Below are 11 crystals that contain nitrogen with their formation energy, mean nearest-neighbour distance and density, all computed with PBEsol using Quantum ESPRESSO.

| crystal | formation energy (eV/atom) | mean nearest-neighbour distance (Å) | density (g/cm³) |
|---|---|---|---|
| LiAgGeN2 (P-4m2) | 0.1063 | 2.0150 | 6.039 |
| InN (wurtzite) | −0.0434 | 2.1525 | 6.947 |
| AlGaInN3 (C2/m) | −0.3724 | 2.1058 | 6.955 |
| Zr2Hf3B4N (R3m) | −0.7623 | 2.3580 | 9.584 |
| Nb2WCN2 (P-6m2) | −0.7718 | 2.1816 | 10.682 |
| TaNbN2 (P4/mmm) | −1.1450 | 2.1863 | 11.963 |
| Ti7CrCN3 (C2) | −1.1586 | 2.0002 | 5.030 |
| Zr2TaC2N (P-3m1) | −1.2482 | 2.2645 | 9.437 |
| ZrTiNb2N4 (R3m) | −1.5736 | 2.1733 | 7.524 |
| Hf2NbN3 (P-3m1) | −1.7185 | 2.2156 | 12.288 |
| ZrTi6N7 (C2/m) | −1.9349 | 2.0869 | 5.839 |

- No crystal in the table exceeds LiAgGeN2 in formation energy (0.1063 eV/atom), and none falls below ZrTi6N7 (−1.9349 eV/atom).
- No pattern connecting mean nearest-neighbour distance and formation energy emerges from this table.
- Mean formation energy: −1.5557 eV/atom for the 3 crystals that contain titanium, −0.7444 eV/atom for the remaining ones.